# Films with (110) faces compared by work function and density of states near the Fermi level

Using VASP 6.6.1 and PBE+D3(BJ), the work function and density of states near the Fermi level were calculated for 9 films with (110) faces, as listed in the table below. The structures used here come from an earlier relaxation with PBEsol.

| crystal | crystal structure | film | work function (eV) | DOS within 0.2 eV of the Fermi level (states/eV per atom) |
|---|---|---|---|---|
| ZnCu(110) | CsCl type | 6.2 Å | 4.6 | 0.36 |
| BaCaSi4(110) | C222_1 | 19.5 Å | 2.7 | 0.26 |
| Cu(110) | – | 11 Å, Cu at the surface | 4.4 | 0.28 |
| LiZn(110) | CsCl type | 10.7 Å | 3.5 | 0.38 |
| Au(110) | bcc | 6.9 Å | 5.2 | 0.30 |
| Si2GeC(110) | Pmn2_1 | 9.2 Å | 4.3 | 0.23 |
| Li2ZnGe(110) | F-43m | 6.5 Å | 3.9 | 0.35 |
| Cu7Sb2(110) | – | 11 Å, Sb at the surface | 4.0 | 0.31 |
| Cu7Ag2(110) | – | 11 Å, Ag at the surface | 4.1 | 0.29 |

Knowing the work function of a crystal in this table tells you little about its density of states near the Fermi level. Looking at the work function, BaCaSi4(110) is at the low end of the table with 2.7 eV and Au(110) at the high end with 5.2 eV.